## Results for crystals that contain zinc: minimum optical phonon frequency and longitudinal speed of sound

PET-OMat-S calculations in UPET gave the minimum optical phonon frequency and longitudinal speed of sound listed here for 12 crystals that contain zinc.

| crystal | min. optical phonon at Γ (cm⁻¹) | longitudinal speed of sound (km/s) |
|---|---|---|
| ZnHg2Te3 (Imm2) | 24.82 | 2.9 |
| MgZn2HgTe4 (Cm) | 25.26 | 3.3 |
| ZnCd3Te2Se2 (P3m1) | 28.23 | 3.4 |
| ZnInAsTe (R3m) | 40.49 | 3.7 |
| Zn3HgSe4 (P-4m2) | 29.03 | 3.8 |
| MgZn5Te3Se3 (P3m1) | 23.70 | 3.8 |
| HfZnCu2S4 (I-4) | 64.04 | 4.5 |
| NaZnP (half-Heusler) | 161.30 | 4.5 |
| NbZn2Fe (P4/mmm) | 127.95 | 5.0 |
| ZnSiAsP (R3m) | 77.70 | 5.1 |
| ZnO (P4_2/mnm) | 55.04 | 5.7 |
| ZnSiN2 (R-3m) | 85.22 | 7.5 |

In most pairs of crystals, the one with the higher minimum optical phonon frequency also had the higher longitudinal speed of sound. Against this tendency, NaZnP had a higher minimum optical phonon frequency than ZnO (161.30 cm⁻¹ and 55.04 cm⁻¹) but a lower longitudinal speed of sound (4.5 km/s and 5.7 km/s). The 5 crystals that contain tellurium had a mean minimum optical phonon frequency of 28.50 cm⁻¹, the others one of 85.75 cm⁻¹.